## Crystals of space group P3_221, minimum direct gaps

Calculated minimum direct gaps of 7 crystals of space group P3_221 are given below. Method: PBE0. Program: VASP. Before these calculations, all structures had been relaxed with PBE. The mean atomic mass is not a calculated result. It follows from the formula.

\begin{tabular}{lrr}
\hline
crystal & minimum direct gap (eV) & mean atomic mass (u) \\
\hline
SnO2 & 4.14 & 50 \\
HgS & 3.55 & 116 \\
HgTe & 1.88 & 164 \\
TiO2 & 5.71 & 27 \\
GeO2 & 5.92 & 35 \\
HgSe & 2.64 & 140 \\
SiO2 & 8.58 & 20 \\
\hline
\end{tabular}

The minimum direct gap of SiO2, 8.58 eV, is the largest in the table. That of HgTe, 1.88 eV, is the smallest. Mean atomic mass and minimum direct gap tend to move in opposite directions: where mean atomic mass is higher, minimum direct gap is mostly smaller.

The tendency does not hold for GeO2 and TiO2. Although the mean atomic mass of GeO2 (35 u) is higher than that of TiO2 (27 u), its minimum direct gap (5.92 eV) is larger than that of TiO2 (5.71 eV). Crystals that contain oxygen (4 of them) average 6.09 eV in minimum direct gap. The remaining crystals average 2.69 eV.